### Calculated mean nearest-neighbour distance, effective hole mass and band gap of crystals of 5 elements

This page collects calculated mean nearest-neighbour distance, effective hole mass and band gap for 13 crystals of 5 elements. The calculations used r2SCAN as implemented in VASP 6.6.1.

| crystal | structure | mean nearest-neighbour distance (Å) | hole mass (mₑ) | band gap (eV) |
|---|---|---|---|---|
| ZrHfSiGeO8 | I-4m2 | 1.76 | 2.7 | 5.441 |
| Sr4MgCdSi4O14 | P-4 | 1.80 | 2.9 | 4.522 |
| Zn4SiGeSn2N8 | P1 | 1.89 | 0.5 | 1.657 |
| ScAlGa3InN6 | R3 | 1.95 | 0.6 | 2.210 |
| Y3ScZrHfO10 | Cm | 2.10 | 1.8 | 4.850 |
| Ba2SrHf4SnO12 | I4/mmm | 2.23 | 1.1 | 3.915 |
| Al4In2SbAs3P2 | Cm | 2.45 | 0.2 | 1.245 |
| Mg3Zn2Cd5Se4S6 | P1 | 2.46 | 0.7 | 1.825 |
| Rb2KAsCl3F3 | Fmm2 | 2.48 | 3.7 | 3.709 |
| Sc2AlGa4InAs8 | Pm | 2.49 | 0.3 | 0.845 |
| Ti4PdPt3SiSn3 | R3m | 2.60 | 0.7 | 0.856 |
| Ba4Y2ScInSe10 | Cm | 2.83 | 0.5 | 1.893 |
| Sn2Pb2TeSeS2 | Pm | 2.84 | 0.1 | 0.330 |

The mean nearest-neighbour distance is largest for Sn2Pb2TeSeS2 and smallest for ZrHfSiGeO8, with values of 2.84 Å and 1.76 Å. The mean nearest-neighbour distance mostly runs against the band gap. A crystal whose band gap is larger usually has a smaller mean nearest-neighbour distance. An exception appears with Rb2KAsCl3F3, whose band gap of 3.709 eV exceeds that of Zn4SiGeSn2N8 (1.657 eV). Its mean nearest-neighbour distance, 2.48 Å, is nevertheless larger than that of Zn4SiGeSn2N8, 1.89 Å.